### A table of computed minimum direct gap and effective hole mass for single layers

We calculated the minimum direct gap and effective hole mass of 13 single layers with PBE. The runs were done in FLEUR. The table below collects the results. All structures had been relaxed with PBEsol before these calculations.

| crystal | minimum direct gap (eV) | hole mass (mₑ) |
|---|---|---|
| KBiCl4 | 2.930 | 4.59 |
| NaBiCl4 | 3.082 | 2.32 |
| PbCl2 | 3.700 | 1.86 |
| PbIBr | 3.075 | 1.43 |
| LiBiCl4 | 3.198 | 1.16 |
| PbI2 | 2.907 | 1.15 |
| SnIBr | 2.653 | 1.08 |
| SrIBr | 4.563 | 0.89 |
| WO2 | 1.994 | 0.79 |
| Ga3P2N | 1.271 | 0.67 |
| MoSe2 | 1.582 | 0.65 |
| ScBCO | 0.480 | 0.41 |
| GaBCO | 1.429 | 0.40 |

The effective hole mass reaches its maximum of 4.59 mₑ for KBiCl4. Its minimum, 0.40 mₑ, belongs to GaBCO. In most cases, the crystals with a larger effective hole mass also have a larger minimum direct gap. An exception appears for KBiCl4 and SrIBr. Their effective hole masses are 4.59 mₑ and 0.89 mₑ, so the effective hole mass of KBiCl4 is larger. Their minimum direct gaps are 2.930 eV and 4.563 eV, so the minimum direct gap of KBiCl4 is smaller. The mean effective hole mass is 2.69 mₑ over the 3 crystals that contain bismuth. It is 0.93 mₑ over the remaining crystals.